# Mean nearest-neighbour distance, effective hole mass and minimum direct gap across crystals of space group C2/m

The table lists the mean nearest-neighbour distance, effective hole mass and minimum direct gap of 6 crystals of space group C2/m, calculated with PBE+D3(BJ) in VASP.

| crystal | mean nearest-neighbour distance (Å) | hole mass (mₑ) | minimum direct gap (eV) |
|---|---|---|---|
| ScCuBr4 | 2.6308 | 1.4 | 0.35 |
| ZrSn2S6 | 2.5648 | 0.5 | 0.81 |
| Li2P3 | 2.2616 | 0.8 | 0.84 |
| Zr2Hf3S10 | 2.5400 | 0.7 | 0.92 |
| GeSnF8 | 1.8689 | 3.3 | 3.54 |
| CaMgH4O4 | 1.2217 | 1.4 | 4.13 |

ScCuBr4 has the largest mean nearest-neighbour distance in the table, 2.6308 Å, and CaMgH4O4 the smallest mean nearest-neighbour distance, 1.2217 Å. Where the mean nearest-neighbour distance is larger, the minimum direct gap is usually smaller. Zr2Hf3S10 and Li2P3 are an exception. With 2.5400 Å against 2.2616 Å, Zr2Hf3S10 has the larger mean nearest-neighbour distance, yet its minimum direct gap of 0.92 eV is larger than the 0.84 eV of Li2P3.